All values below are calculated results, not measurements: change in volume per atom, distance to the site's neighbours and density of states near the Fermi level of 11 point defects in crystals that contain iridium, obtained with PBEsol using VASP.

| crystal | crystal structure | defect | change in volume (%) | mean distance to neighbours (Å) | DOS within 0.4 eV of the Fermi level (states/eV per atom) |
|---|---|---|---|---|---|
| Al4CuIr | I422 | Ni-doped, cell of 24 atoms | -1.63 | 2.4997 | 0.388 |
| Ga3Ir | P4_2/mnm | 25% Mn | -2.11 | 2.3972 | 0.313 |
| IrO2 | P4_2/mnm | In-doped, cell of 24 atoms | 2.50 | 2.0894 | 0.472 |
| PdPtIr2Si4 | Pm | 6.25% In | 1.78 | 2.6981 | 0.179 |
| Al5Co2Ni2Ir | R3m | 5% Sn | 1.35 | 2.5617 | 0.557 |
| Al4NiPt2Ir | Pmm2 | 25% Cd | 6.41 | 2.9369 | 0.349 |
| Cr3Ir | Pm-3n | 25% Ru | -0.33 | 2.5522 | 1.349 |
| TiIrO4 | Cmmm | Rh-doped, cell of 24 atoms | -0.48 | 1.9761 | 0.366 |
| RhIrO4 | Pmn2_1 | 12.5% N | 0.31 | 1.9039 | 0.436 |
| PtIr | R-3m | Au-doped, cell of 32 atoms | 0.37 | 2.7643 | 1.279 |
| PtIr3 | Pmmn | 25% Au | 0.75 | 2.7553 | 1.085 |

Sorted by distance to the site's neighbours, the density of states near the Fermi level values are scattered without a clear pattern. The distance to the site's neighbours of Al5Co2Ni2Ir with 5% Sn (2.5617 Å) is close to that of Cr3Ir with 25% Ru (2.5522 Å). Their density of states near the Fermi level values, 0.557 states/eV per atom and 1.349 states/eV per atom, are not. The density of states near the Fermi level of Cr3Ir with 25% Ru is the highest in the set (1.349 states/eV per atom), and that of PdPtIr2Si4 with 6.25% In is the lowest (0.179 states/eV per atom).